The values below are calculated with PBE in Quantum ESPRESSO and cover the minimum direct gap, density and lattice parameter a of 8 crystals of space group Pm-3m that contain nitrogen.

```
crystal  minimum direct gap (eV)  density (g/cm³)   a (Å)
Ca3BiN                     0.398             4.82  4.9089
Ca3SbN                     0.428             3.69  4.8666
Sc3AlN4                    0.441             4.16  4.4307
Sr3PN                      0.546             3.92  5.0707
Sc3InN4                    0.753             5.34  4.5642
AlIn3N4                    1.314             7.38  4.5824
YAl3N4                     1.429             4.45  4.3845
GaAl3N4                    1.871             4.89  4.1257
```

Crystals with a larger lattice parameter a tend to have a smaller minimum direct gap, although the trend is not strict. Sr3PN departs from this trend: its lattice parameter a is larger than that of Ca3SbN (5.0707 Å against 4.8666 Å), yet its minimum direct gap is larger (0.546 eV against 0.428 eV). Of all crystals listed, Sr3PN shows the largest lattice parameter a, at 5.0707 Å, while GaAl3N4 shows the smallest, at 4.1257 Å.